Set out below are the density of states near the Fermi level and work function of 16 films that contain germanium. Every value was calculated with SIESTA, using WC. All structures had been relaxed beforehand at the PBE level.

\begin{tabular}{lrrrr}
\hline
crystal & crystal structure & film & DOS within 0.2 eV of the Fermi level (states/eV per atom) & work function (eV) \\
\hline
VWSi2Ge2(010) & Cmmm & 12.0 Å & 0.530 & 4.41 \\
Pt2SiGe(100) & Pmma & 9.9 Å & 0.182 & 4.86 \\
GeSnC2(11-20) & R3m & 3.4 Å & 0.393 & 4.12 \\
NiPdGe(001) & P4/nmm & 6.3 Å & 0.135 & 4.40 \\
ScAuGe(11-20) & P6\_3mc & 4.4 Å & 0.390 & 4.22 \\
Si4Ge2SnC3(11-20) & R3m & 7.0 Å & 0.209 & 4.52 \\
ZnGeAsP(11-20) & R3m & 6.0 Å & 0.419 & 5.11 \\
Ti3CoPd2Ge3(010) & Amm2 & 11.5 Å & 0.742 & 3.71 \\
MnGeSn(100) & P4/nmm & 4.3 Å & 0.610 & 4.16 \\
TiVSi3Ge(100) & C2 & 4.2 Å & 0.599 & 4.40 \\
CoNiSiGe(100) & P2\_1 & 9.1 Å & 0.534 & 4.48 \\
NiPtSiGe(100) & Pmn2\_1 & 3.6 Å & 0.636 & 4.81 \\
GeAs(100) & I4mm & 5.6 Å & 0.538 & 4.80 \\
Ni2Ge3(10-10) & P-3m1 & 10.5 Å & 0.525 & 4.48 \\
Si2GeC(11-20) & R3m & 5.2 Å & 0.323 & 4.77 \\
PdPtGe2(010) & Pmc2\_1 & 6.3 Å & 0.525 & 4.84 \\
\hline
\end{tabular}

Within this table, the density of states near the Fermi level and the work function show no clear relation to one another.